Using PBEsol in VASP, we obtained the electron affinity, surface energy and minimum direct gap of 17 films that contain tellurium. The table shows them.

| crystal | crystal structure | film | electron affinity (eV) | surface energy (J/m²) | minimum direct gap (eV) |
|---|---|---|---|---|---|
| Zn2Cd2TeS3(11-20) | P3m1 | 4.0 Å | 3.38 | 0.20 | 2.6 |
| KNaLi2Te2(110) | Pmma | 9.3 Å | 2.22 | 0.35 | 2.1 |
| ZnSnTeSe(11-20) | R3m | 4.1 Å | 3.54 | 0.12 | 1.7 |
| Bi2TeO2(101) | I4/mmm | 3.8 Å | 3.67 | 0.44 | 1.4 |
| ZnCd3HgTe5(010) | Cm | 6.8 Å | 3.80 | 0.27 | 1.4 |
| GaAgTe2(110) | I-42d | 8.9 Å | 3.95 | 0.31 | 1.3 |
| Pb4Te3S(100) | C2/m | 14.5 Å | 4.22 | 0.47 | 1.0 |
| PbTe(001) | rock salt | 12.9 Å | 3.60 | 0.22 | 1.0 |
| Ga2Te3(11-20) | R-3m | 8.1 Å | 4.50 | 0.25 | 0.8 |
| Sn2TeS(11-20) | R-3m | 8.5 Å | 3.89 | 0.29 | 0.7 |
| Ge2TeSe(11-20) | R3m | 4.1 Å | 4.08 | 0.28 | 0.7 |
| TeSe5(100) | C2 | 21.1 Å | 5.03 | 0.36 | 0.6 |
| Ge2SnTe3(010) | Cm | 8.5 Å | 4.04 | 0.30 | 0.5 |
| Ag6TeO6(11-20) | R-3 | 10.3 Å | 4.88 | 0.67 | 0.5 |
| Pb2TeSe(110) | Pmc2_1 | 9.6 Å | 4.10 | 0.20 | 0.4 |
| Hg2TeSe(11-20) | R3m | 11.2 Å | 4.72 | 0.17 | 0.3 |
| AuAsTe2(11-20) | P3m1 | 7.0 Å | 4.48 | 0.10 | 0.2 |

Crystals with a larger minimum direct gap tend to have a smaller electron affinity. Ga2Te3(11-20) and Ge2SnTe3(010) go against this trend. The minimum direct gap of Ga2Te3(11-20) is larger (0.8 eV against 0.5 eV). Yet its electron affinity is larger: 4.50 eV against 4.04 eV.